### Results for crystals of space group P2/m: density and mean nearest-neighbour distance

The following 10 crystals of space group P2/m were calculated with PBEsol in VASP, and the table gives their density and mean nearest-neighbour distance. The column of mean atomic mass is included for reference and is determined by composition alone.

```
crystal	density (g/cm³)	mean atomic mass (u)	mean nearest-neighbour distance (Å)
TiNbW2O8	7.971	53	1.974
Ti3Nb5N8	7.434	45	2.129
Y2ScAlN4	5.253	38	2.247
TaNb7P8	7.047	67	2.461
In2NiAg	8.541	99	2.656
NiAu3Sn4	11.182	141	2.670
Mg4TeSe2S	4.115	52	2.723
Ta3Nb	14.964	159	2.827
MgScTe2I	5.262	90	2.868
Pb6Te5Se	8.331	163	3.161
```

In this table the mean nearest-neighbour distance is largest for Pb6Te5Se and smallest for TiNbW2O8, with values of 3.161 Å and 1.974 Å. The mean nearest-neighbour distance and the mean atomic mass broadly rise together: a larger mean nearest-neighbour distance usually comes with a higher mean atomic mass. Y2ScAlN4 and TiNbW2O8 do not follow this tendency. Y2ScAlN4 has the larger mean nearest-neighbour distance (2.247 Å against 1.974 Å), but its mean atomic mass (38 u) is lower than that of TiNbW2O8 (53 u). Ta3Nb and MgScTe2I have nearly the same mean nearest-neighbour distance (2.827 Å and 2.868 Å) but clearly different mean atomic masses (159 u and 90 u).